## Table of electron affinity, ionisation energy and minimum direct gap: sheets that contain tellurium

This table covers 8 sheets that contain tellurium. Their electron affinity, ionisation energy and minimum direct gap come from PBEsol+D3(BJ) calculations run in SIESTA. Structures come from a prior relaxation with PBE+D3(BJ).

| crystal | form | electron affinity (eV) | ionisation energy (eV) | minimum direct gap (eV) |
|---|---|---|---|---|
| In8Te2Se5S | single layer | 4.30 | 5.872 | 1.575 |
| BiSb5Te9 | 2 layers | 4.34 | 4.778 | 0.469 |
| BiSbTe3 | parallel, Te over Te | 4.24 | 4.884 | 0.851 |
| BiSb3Te4Se2 | 2 layers | 4.50 | 4.922 | 0.484 |
| BiSbTeSe2 | single layer | 4.73 | 5.658 | 1.214 |
| Bi2Te2S | 2 layers | 4.60 | 5.175 | 0.644 |
| Sb2Te2Se | 3 layers | 4.43 | 4.693 | 0.270 |
| BiSbTe2Se | 3 layers | 4.60 | 4.998 | 0.457 |

In8Te2Se5S has the largest minimum direct gap, 1.575 eV, while Sb2Te2Se has the smallest, 0.270 eV. The ionisation energy and the minimum direct gap mostly rise together across the table. BiSbTe2Se and BiSbTe3 run against this tendency: BiSbTe2Se has the higher ionisation energy (4.998 eV against 4.884 eV), yet its minimum direct gap is smaller, 0.457 eV against 0.851 eV.